## Surface energy and mean nearest-neighbour distance for films with (110) faces

For 10 films with (110) faces I ran SevenNet-0 calculations in SevenNet. The table shows the resulting surface energy and mean nearest-neighbour distance.

```
crystal          crystal structure    film  surface energy (J/m²)  mean nearest-neighbour distance (Å)
CoNiB(110)                    Fmmm   5.3 Å                  2.285                               2.0452
HfNbC2(110)                 P4/mmm   4.6 Å                  1.491                               2.1337
FeCo2Ge(110)               Heusler   8.0 Å                  1.691                               2.4274
NiPdSiGe(110)                 Pmm2   9.3 Å                  0.513                               2.4366
TiRu(110)                CsCl type   8.7 Å                  1.585                               2.5555
NbAs(110)                   I4_1md   4.9 Å                  1.136                               2.6077
TiAg2Au(110)                P4/mmm   4.8 Å                  0.661                               2.7665
Cs2PtBr6(110)                Fm-3m   7.5 Å                  0.071                               2.7869
In2TeSe(110)                P4/mmm  12.2 Å                  0.064                               2.9164
SnPb3Te3Se(110)             P4/mmm  12.9 Å                  0.110                               3.0259
```

I get the largest mean nearest-neighbour distance for SnPb3Te3Se(110), 3.0259 Å, and the smallest mean nearest-neighbour distance for CoNiB(110), 2.0452 Å. Crystals with a larger mean nearest-neighbour distance mostly have a lower surface energy, though not in every case. I'd point to NbAs(110) and NiPdSiGe(110) as one exception. The mean nearest-neighbour distance is 2.6077 Å for NbAs(110) and 2.4366 Å for NiPdSiGe(110), while the surface energy is 1.136 J/m² for NbAs(110) and 0.513 J/m² for NiPdSiGe(110), so the surface energy of NbAs(110) is higher despite its larger mean nearest-neighbour distance.